Calculated minimum direct gap, electron affinity and ionisation energy of films that contain niobium

For 7 films that contain niobium, the table gives the minimum direct gap, electron affinity and ionisation energy, all calculated in SIESTA at the PBEsol level. Before these calculations, all structures had been relaxed with PBE.

| crystal | crystal structure | film | minimum direct gap (eV) | electron affinity (eV) | ionisation energy (eV) |
|---|---|---|---|---|---|
| NbBO4(110) | I4_1/amd | 4.4 Å | 2.473 | 5.3 | 7.72 |
| MgNb2O6(100) | P-42_1m | 7.1 Å | 2.797 | 4.8 | 7.56 |
| Sc2TaNbO8(010) | Cmmm | 10.4 Å | 1.841 | 5.1 | 6.98 |
| Li2TaNbO6(11-20) | R-3 | 7.8 Å | 2.616 | 4.2 | 6.80 |
| TaNbO5(010) | Cm | 9.6 Å | 1.972 | 4.1 | 6.03 |
| LuNbO4(001) | P2_1 | 5.3 Å | 2.681 | 1.4 | 3.76 |
| NbGaC2(10-10) | P6_3mc | 11.9 Å | 0.324 | 3.1 | 3.41 |

On the whole, a higher ionisation energy goes along with a larger electron affinity in this table. MgNb2O6(100) and Sc2TaNbO8(010) go against the trend. With 7.56 eV against 6.98 eV, MgNb2O6(100) has the higher ionisation energy, yet its electron affinity of 4.8 eV is smaller than the 5.1 eV of Sc2TaNbO8(010). At 5.3 eV, the electron affinity of NbBO4(110) is the largest electron affinity here. The smallest electron affinity is that of LuNbO4(001), at 1.4 eV.